## Density of states near the Fermi level, distance to the site's neighbours and change in volume per atom of point defects in crystals that contain aluminium

This table summarises the density of states near the Fermi level, distance to the site's neighbours and change in volume per atom of 14 point defects in crystals that contain aluminium. The values are not measured but were calculated with PBEsol in the unnamed code.

| crystal | crystal structure | defect | DOS within 0.4 eV of the Fermi level (states/eV per atom) | mean distance to neighbours (Å) | change in volume (%) |
|---|---|---|---|---|---|
| Ti2Al3Co3 | R3m | 16.7% Cd | 1.0 | 2.89 | 2.1 |
| Al8NiCuMo2 | P4/mmm | Sn-doped, cell of 24 atoms | 0.2 | 2.88 | 1.5 |
| Al7Ni | I4/mmm | 14.3% Ga | 0.3 | 2.84 | 0.5 |
| MnAl12 | Im-3 | Cd-doped, cell of 26 atoms | 0.3 | 2.83 | 1.3 |
| Al4NiPtIrRu | Pmmm | Au-doped, cell of 32 atoms | 0.4 | 2.81 | 0.7 |
| NbAl6W | P4/mmm | 2.08% Zn | 0.4 | 2.78 | -0.2 |
| AlPt3 | P4/mbm | Cu-doped, cell of 32 atoms | 0.5 | 2.77 | -0.6 |
| TiAl3 | Cu3Au type | Si-doped, cell of 64 atoms | 0.5 | 2.77 | -0.3 |
| Al5Mo | R-3c | Si-doped, cell of 48 atoms | 0.3 | 2.76 | -0.4 |
| Al3Ni2 | P-3m1 | Sn-doped, cell of 30 atoms | 0.3 | 2.74 | 1.5 |
| Al4Ni3 | C2/m | 16.7% Pd | 0.3 | 2.69 | 2.8 |
| AlCuPt2 | P4/mmm | Ni-doped, cell of 32 atoms | 0.3 | 2.67 | -0.2 |
| Al2GaCo3 | P4/mmm | Hg-doped, cell of 24 atoms | 0.5 | 2.56 | 2.6 |
| AlNi | CsCl type | 6.25% Hf | 0.4 | 2.55 | 2.4 |

The distance to the site's neighbours and the change in volume per atom show no discernible correlation here. Of the crystals listed, Ti2Al3Co3 with 16.7% Cd has the largest distance to the site's neighbours, at 2.89 Å, and AlNi with 6.25% Hf the smallest distance to the site's neighbours, at 2.55 Å.